# Table of minimum direct gaps for crystals that contain oxygen

This page collects the minimum direct gaps of 13 crystals that contain oxygen, as calculated with revTPSS in VASP. Structures were not relaxed in these runs but taken from a prior relaxation with PBEsol. The mean atomic mass is not a calculated result. It follows directly from the chemical formula.

| crystal | structure | minimum direct gap (eV) | mean atomic mass (u) |
|---|---|---|---|
| Hg3PClO4 | P2_13 | 2.753 | 81.4 |
| Lu2YAlO6 | R32 | 3.259 | 56.2 |
| ScZr2TlO6 | Amm2 | 3.692 | 52.8 |
| LaCuSeO | P4/nmm | 1.559 | 74.4 |
| Si3SnO8 | C2 | 3.803 | 27.6 |
| Ba3Ti2SnO9 | Pmm2 | 2.812 | 51.4 |
| HfSiSn2O8 | Cmm2 | 2.205 | 47.7 |
| NaNb2AgO6 | R3 | 2.038 | 41.3 |
| LaLuSi2O7 | C2 | 4.839 | 43.8 |
| Sr2HfSnO6 | I4/m | 4.364 | 56.8 |
| KLaHf2O6 | Amm2 | 3.858 | 63.1 |
| NaPd2O3 | R-3m | 0.451 | 47.3 |
| ZrHfPb2O6 | I4/m | 2.247 | 78.0 |

Set against each other, the mean atomic mass and the minimum direct gap of these crystals show no clear connection. Of all the entries, LaLuSi2O7 comes out with the largest minimum direct gap (4.839 eV) and NaPd2O3 with the smallest minimum direct gap (0.451 eV).